For 14 crystals of space group P-62m, the density of states near the Fermi level, mean nearest-neighbour distance and density given here were obtained from PBE calculations carried out with VASP.

```
crystal,DOS within 0.2 eV of the Fermi level (states/eV per atom),mean nearest-neighbour distance (Å),density (g/cm³)
Hf6CoBi2,0.6,2.8337,13.27
Pd3Pt3Si2Ge,0.2,2.4665,12.60
FePtSb,1.1,2.6898,12.08
LaInAu,0.5,3.0364,9.65
CoPdGe,1.0,2.4315,9.58
Lu3Ga5Ni,0.3,2.6831,9.29
Hf3Bi2S3,0.2,2.6491,8.94
YGaTl,0.6,2.9054,8.28
ZrNiSn,0.6,2.6547,8.20
Ni6Si2Ge,0.4,2.3610,7.76
Zr6VTe2,0.9,2.8545,7.24
Ti3Pd3Si2Ge,0.5,2.5320,7.11
ZrZnP,0.6,2.5520,6.38
YAlPd,0.7,2.7871,6.12
```

No evident connection between the density of states near the Fermi level and the density emerges from these data. For the 3 crystals that contain zirconium, the mean density comes to 7.27 g/cm³, and for the others to 9.52 g/cm³. Among the entries, Hf6CoBi2 has the highest density at 13.27 g/cm³, while YAlPd has the lowest, at 6.12 g/cm³.